For 13 crystals that contain phosphorus, the density and volume per atom were computed with GPAW using PBE+D3(BJ). The values are collected in the table below. Unlike the other columns, the mean atomic mass requires no calculation, since it is fixed by the formula.

| crystal | structure | density (g/cm³) | mean atomic mass (u) | volume per atom (Å³) |
|---|---|---|---|---|
| AlB5P6 | P-62m | 2.264 | 22.2 | 16.3 |
| BSbP2 | P3m1 | 4.868 | 48.6 | 16.6 |
| AsP | R3m | 4.815 | 52.9 | 18.3 |
| SiGe2P3 | Cm | 3.774 | 44.4 | 19.5 |
| In2PN | P3m1 | 5.618 | 68.7 | 20.3 |
| Al2GaP3 | P3m1 | 2.935 | 36.1 | 20.4 |
| Cu2PI | P-6m2 | 5.342 | 71.2 | 22.1 |
| Al2SbP | R3m | 3.520 | 51.7 | 24.4 |
| SiPBr | Ima2 | 2.921 | 46.3 | 26.3 |
| In2AsP | P3m1 | 5.177 | 83.9 | 26.9 |
| GePbP2 | P3m1 | 5.272 | 85.4 | 26.9 |
| In4SbAsP2 | Pm | 5.241 | 89.7 | 28.4 |
| Bi2Sb2P3I3 | Cm | 6.205 | 113.5 | 30.4 |

Broadly speaking, mean atomic mass and volume per atom move together: the crystals whose mean atomic mass is higher mostly show a larger volume per atom. Counter to this trend, the mean atomic mass of In2PN (68.7 u) is higher than that of SiPBr (46.3 u), and yet the volume per atom of In2PN (20.3 Å³) is smaller than that of SiPBr (26.3 Å³).